Table of band gap, minimum optical phonon frequency and maximum zone-centre phonon frequency without LO shift for crystals that contain arsenic

Unnamed-code calculations with rVV10 gave the band gap, minimum optical phonon frequency and maximum zone-centre phonon frequency without LO shift of the 9 crystals that contain arsenic tabulated below. The formula, not the calculation, gives the mean atomic mass.

| crystal | structure | band gap (eV) | min. optical phonon at Γ (cm⁻¹) | mean atomic mass (u) | max. phonon at Γ, no LO shift (cm⁻¹) |
|---|---|---|---|---|---|
| LuPbAsI2 | P-6m2 | 0.802 | -65.32 | 142.18 | 231.4 |
| AlGa2BAs4 | Pmm2 | 0.000 | -164.29 | 59.62 | 614.2 |
| InB3As2N2 | Pmm2 | 0.000 | -434.70 | 40.64 | 1473.1 |
| As2S3 | C2/m | 0.875 | 57.39 | 49.20 | 322.8 |
| Sb3As | Cm | 0.000 | 33.63 | 110.05 | 185.3 |
| As3PS6 | Pm | 0.454 | 49.22 | 44.81 | 412.0 |
| Sn2AsBr | Amm2 | 0.000 | -66.09 | 98.06 | 181.6 |
| As2Se3 | C2/m | 0.448 | 44.99 | 77.35 | 227.3 |
| As2Te3 | C2/m | 0.309 | 38.27 | 106.53 | 180.7 |

As a rule, the minimum optical phonon frequency is higher where the band gap is larger. LuPbAsI2 and As2Se3 run against the tendency. LuPbAsI2 has the larger band gap, 0.802 eV against 0.448 eV, yet the lower minimum optical phonon frequency, -65.32 cm⁻¹ against 44.99 cm⁻¹.

Of these crystals, As2S3 has the highest minimum optical phonon frequency, at 57.39 cm⁻¹, and InB3As2N2 the lowest minimum optical phonon frequency, at -434.70 cm⁻¹. The minimum optical phonon frequency drops steadily as one element is replaced by the next heavier member of its group (As2S3 57.39 cm⁻¹, As2Se3 44.99 cm⁻¹, As2Te3 38.27 cm⁻¹). In the phonon frequency table, a negative value stands for an imaginary frequency, which indicates that the structure is unstable in this form.